The table below collects the band gap, surface energy and ionisation energy of 9 films with (11-20) faces, all of which were calculated at the PBEsol level with GPAW 26.7.0.

\begin{tabular}{lrrrrr}
\hline
crystal & crystal structure & film & band gap (eV) & surface energy (J/m²) & ionisation energy (eV) \\
\hline
InAuTe2(11-20) & R3m & 6.8 Å & 0.24 & 0.27 & 4.77 \\
Si2GeC(11-20) & P6\_3mc & 6.9 Å & 0.39 & 0.45 & 4.57 \\
Na4HgP2(11-20) & R-3m & 7.5 Å & 0.47 & 0.42 & 3.51 \\
GaAlAs2(11-20) & R3m & 12.0 Å & 0.87 & 0.76 & 5.16 \\
AlInAs2(11-20) & R3m & 8.3 Å & 1.13 & 0.63 & 5.20 \\
CdTe(11-20) & wurtzite & 9.2 Å & 1.67 & 0.24 & 5.41 \\
LiCuBrCl(11-20) & P3m1 & 15.5 Å & 1.85 & 0.05 & 5.05 \\
NaAuSe(11-20) & P6\_3/mmc & 8.8 Å & 1.98 & 0.18 & 5.20 \\
Zn2PI(11-20) & P3m1 & 4.0 Å & 2.83 & 0.28 & 5.88 \\
\hline
\end{tabular}

Taken together, the entries show the ionisation energy growing with the band gap in most cases, so that a larger band gap mostly goes with a higher ionisation energy. One departure from the trend concerns Na4HgP2(11-20) and InAuTe2(11-20). Although the band gap of Na4HgP2(11-20) is larger, at 0.47 eV compared with 0.24 eV, its ionisation energy is lower, 3.51 eV against 4.77 eV. The highest ionisation energy in the set belongs to Zn2PI(11-20) (5.88 eV), and the lowest to Na4HgP2(11-20) (3.51 eV).